Calculations with GPAW at the HSE06@PBE level supply the minimum direct gaps of the 10 crystals that contain silicon assembled in the table. The structures had been optimised beforehand with PBE, a different method from that of the present calculations. The mean atomic mass requires no calculation, since it is fixed by the formula of each crystal.

```
crystal            minimum direct gap (eV)  mean atomic mass (u)
Si7Sn (I-42m)                        1.173                    39
SiC (Imm2)                           1.791                    20
ZrSiC2 (R3m)                         1.851                    36
ZnSiN2 (R3m)                         2.057                    30
SiPbC2 (I-42d)                       2.195                    65
Mg2SiSnN4 (Pc)                       3.375                    31
Si3Ge2C5 (P3m1)                      4.245                    29
HfSi2SnO8 (I-4m2)                    4.401                    40
SnSiO4 (F-43m)                       4.697                    35
SiO2 (P6_422)                        7.571                    20
```

The minimum direct gaps do not follow the mean atomic masses in any recognisable way across these crystals. Si7Sn has the smallest minimum direct gap in the table, 1.173 eV, whereas that of SiO2, 7.571 eV, is the largest. The 3 crystals that contain oxygen have a mean minimum direct gap of 5.556 eV, compared with 2.384 eV for the remainder.